We compute the defect formation energy and maximum gap near the Fermi level of 9 point defects in crystals that contain germanium with r2SCAN, using VASP, and collect the results in the table below.

\begin{tabular}{lrrrr}
\hline
crystal & crystal structure & defect & defect formation energy (eV) & max. gap near the Fermi level (eV) \\
\hline
SiGeO4 & P-42\_1m & O vacancy (next to 2 Ge and 1 Si), cell of 23 atoms & 5.178 & 3.43 \\
SiGe3O8 & P2/m & Si-on-Ge antisite (site 2 of 2), cell of 48 atoms & -3.068 & 3.19 \\
Hf2GeSnO8 & Immm & O interstitial, cell of 37 atoms & 1.576 & 3.05 \\
GeO2 & P4\_2/mnm & O interstitial, cell of 49 atoms & 6.972 & 2.56 \\
ZrTi2GeO8 & Cm & Ti interstitial, cell of 37 atoms & 0.683 & 1.79 \\
Si7Ge & P-43m & Ge-on-Si antisite (next to 1 Ge and 3 Si), cell of 32 atoms & 0.022 & 0.60 \\
Ge2Sn4Te3Se3 & Pm & Ge vacancy (next to 1 Se and 5 Te), cell of 23 atoms & 0.163 & 0.58 \\
Si15Ge & Amm2 & Si interstitial, cell of 33 atoms & 4.284 & 0.56 \\
SiGe3Sn2N8 & R3m & Sn vacancy (4-fold site), cell of 27 atoms & 7.646 & 0.55 \\
\hline
\end{tabular}

With 3.43 eV, the O vacancy in SiGeO4 reaches the largest maximum gap near the Fermi level of the set. The Sn vacancy in SiGe3Sn2N8 marks the other end with 0.55 eV. In this set, the defect formation energy does not follow the maximum gap near the Fermi level in any evident way.

We consider only neutral defects, and their energies use the pure elements as reference for added or removed atoms.